### Calculated minimum direct gap, formation energy and mean nearest-neighbour distance of crystals that contain scandium

Calculations with PBEsol in VASP were carried out for 10 crystals that contain scandium, and the resulting minimum direct gap, formation energy and mean nearest-neighbour distance are tabulated below.

```
crystal	structure	minimum direct gap (eV)	formation energy (eV/atom)	mean nearest-neighbour distance (Å)
Ba2ScTaO6	Fm-3m	3.0	-3.296	2.19
Sc2Si2O7	Fd-3m	3.9	-3.260	1.85
ScNbO4	P2_1/c	2.4	-3.041	1.98
Rb2ScInF6	Fm-3m	3.6	-3.028	2.31
NaScTi2O6	P4/mmm	1.9	-2.897	2.05
ScAlCdO4	R3m	1.8	-2.413	2.03
ScInSiSnO7	P1	2.9	-2.403	1.83
Sc3Zr2N3O4	Immm	0.3	-2.194	2.04
Y3Sc2BN6	Cm	0.6	-1.466	2.01
Sc5Al2InN8	I-4m2	2.3	-1.392	2.00
```

As a rule, though not without exceptions, the formation energy is lower for those crystals whose minimum direct gap is larger. The trend does not hold for ScInSiSnO7 and NaScTi2O6: although ScInSiSnO7 has the larger minimum direct gap of the two (2.9 eV against 1.9 eV), its formation energy of -2.403 eV/atom is higher than the -2.897 eV/atom of NaScTi2O6. For the 3 crystals that contain nitrogen, the formation energy averages -1.684 eV/atom. The remaining crystals average -2.905 eV/atom.